Results for crystals of space group I4mm that contain oxygen: density, formation energy and mean nearest-neighbour distance

I used MACE 0.3.16 with MACE-MPA-0 to calculate the density, formation energy and mean nearest-neighbour distance for 16 crystals of space group I4mm that contain oxygen. The table gives the values I obtained. The mean atomic mass follows from the formula of each crystal and was not obtained from the calculations.

```
crystal         density (g/cm³)  formation energy (eV/atom)  mean nearest-neighbour distance (Å)  mean atomic mass (u)
MgTi2PbO6                  5.03                       -2.69                                 1.95                  42.3
CaYGaO4                    5.06                       -2.85                                 2.04                  37.5
SrTaZnO4                   6.52                       -2.46                                 2.04                  56.8
HfTiPb2O6                  8.90                       -2.59                                 2.07                  73.7
SrYGaO4                    5.69                       -2.82                                 2.08                  44.3
LaYMgO4                    5.72                       -3.26                                 2.09                  45.2
SrCdRuO4                   6.37                       -1.55                                 2.09                  52.2
SrCaRuO4                   5.16                       -2.21                                 2.10                  41.8
CaLaInO4                   5.58                       -2.62                                 2.14                  51.1
SrRhPbO4                   7.61                       -1.55                                 2.14                  66.0
KNa2CuO2                   2.84                       -1.22                                 2.15                  30.1
ZrHfPb3O7                  8.82                       -2.37                                 2.19                  83.6
Ba3SrTa2In2O12             7.22                       -2.76                                 2.20                  64.2
BaHf2PbO6                  8.97                       -3.13                                 2.21                  79.8
Ba2ZrNb3Pb2O12             7.20                       -2.60                                 2.22                  62.5
BaSr3Zr2Sn2O12             5.79                       -2.85                                 2.23                  50.6
```

As far as this table shows, the formation energy does not follow the mean atomic mass in any obvious way. At the top of the range for formation energy is KNa2CuO2 with -1.22 eV/atom, and at the bottom is LaYMgO4 with -3.26 eV/atom.